**Crystals that contain silver, calculated minimum direct gaps**

The table lists minimum direct gaps for 15 crystals that contain silver, calculated with TASK in GPAW. Before these calculations, each structure was relaxed with r2SCAN. The mean atomic mass is not a calculated result. It follows from the formula.

\begin{tabular}{lrrr}
\hline
crystal & structure & minimum direct gap (eV) & mean atomic mass (u) \\
\hline
CdCuAgSnSe4 & I-4 & 0.4 & 89.8 \\
GaAgHg2Se3S & Cm & 0.8 & 106.0 \\
MgAg2SnTe4 & I-42m & 0.8 & 108.6 \\
Ag2Te & Cmcm & 1.0 & 114.4 \\
AgP2 & P2\_1/c & 1.2 & 56.6 \\
GaAgTe2 & I-42d & 1.2 & 108.2 \\
AgSbO3 & R-3 & 1.4 & 55.5 \\
AgPO3 & R-3 & 2.4 & 37.4 \\
Ag3AsO3 & R3c & 2.7 & 63.8 \\
AgBSe2 & I-42d & 2.8 & 69.2 \\
AlAgSe2 & I-42d & 2.8 & 73.2 \\
AgNbO3 & R-3 & 3.3 & 49.8 \\
AgCNO & R3m & 3.5 & 37.5 \\
LiScAg2Cl6 & Fm-3m & 3.8 & 48.0 \\
AlAgO2 & R-3m & 4.0 & 41.7 \\
\hline
\end{tabular}

The minimum direct gap is largest for AlAgO2, at 4.0 eV, and smallest for CdCuAgSnSe4, at 0.4 eV. A larger minimum direct gap tends to go with a lower mean atomic mass.

Compare AgNbO3 with AgPO3. With 3.3 eV, AgNbO3 has the larger minimum direct gap (against 2.4 eV), yet its mean atomic mass of 49.8 u is higher than the 37.4 u of AgPO3. Another exception: AlAgSe2 has a larger minimum direct gap than AgSbO3 (2.8 eV against 1.4 eV) and still a higher mean atomic mass (73.2 u against 55.5 u).